The lattice parameter c and volume per atom of selected crystals of space group C222_1, as calculated

The data set covers 12 crystals of space group C222_1. For each of them the lattice parameter c and volume per atom were calculated in SevenNet with SevenNet-l3i5, and the results are listed in the table.

| crystal | c (Å) | volume per atom (Å³) |
|---|---|---|
| In3Sb2As | 6.489 | 34.2 |
| Al3SbAs2 | 5.923 | 26.1 |
| LaAs3O9 | 7.784 | 16.2 |
| LaP3O9 | 7.506 | 14.4 |
| LaSb3O9 | 8.093 | 18.4 |
| SiCO4 | 6.367 | 10.8 |
| SiGeO4 | 7.138 | 15.4 |
| SnSiO4 | 7.593 | 17.5 |
| AlGaInP3 | 5.654 | 22.7 |
| Li2AlGaO4 | 6.389 | 11.2 |
| Li2GaInO4 | 6.604 | 12.9 |
| SiO2 | 8.387 | 15.8 |

- No clear trend connects the volume per atom with the lattice parameter c here.
- The 3 crystals that contain aluminium have a mean lattice parameter c of 5.989 Å, compared with 7.329 Å for the rest.
- The lattice parameter c increases throughout the series LaP3O9 7.506 Å, LaAs3O9 7.784 Å, LaSb3O9 8.093 Å, in which only one element changes, going down its group.